**Mean nearest-neighbour distance and bulk modulus of crystals that contain antimony**

Listed here are 12 crystals that contain antimony together with their mean nearest-neighbour distance and bulk modulus, each obtained from a PBEsol calculation in Quantum ESPRESSO.

| crystal | structure | mean nearest-neighbour distance (Å) | bulk modulus (GPa) |
|---|---|---|---|
| PbSbAsO6 | P312 | 1.9645 | 110 |
| KZnSb | P4/nmm | 2.9833 | 27 |
| VRuSb | half-Heusler | 2.5867 | 179 |
| KSb2 | cubic Laves | 3.3948 | 37 |
| AlSb | zinc blende | 2.6654 | 54 |
| K3Sb | Fm-3m | 3.6136 | 15 |
| Sc2SbAs | P4/mmm | 2.8104 | 81 |
| CuSbN2 | I-42d | 2.0425 | 143 |
| Ca6Sb2AsN | Fm-3m | 2.6560 | 49 |
| CsMnSb | P4/nmm | 3.0327 | 17 |
| AlGa2SbAs2 | Imm2 | 2.4993 | 63 |
| Ga4SbN3 | P-43m | 2.1027 | 120 |

As a rule, though with some exceptions, the crystals with the larger mean nearest-neighbour distances have the lower bulk moduli. Not every pair follows the pattern. For VRuSb and PbSbAsO6, the mean nearest-neighbour distances are 2.5867 Å and 1.9645 Å, so VRuSb has the larger mean nearest-neighbour distance, yet the bulk moduli are 179 GPa and 110 GPa, and the bulk modulus of VRuSb is the higher one.

Averaged over the 3 crystals that contain potassium, the bulk modulus is 26 GPa, compared with 91 GPa for the rest. At 179 GPa, the bulk modulus of VRuSb is the highest listed here. The lowest value, 15 GPa, is that of K3Sb.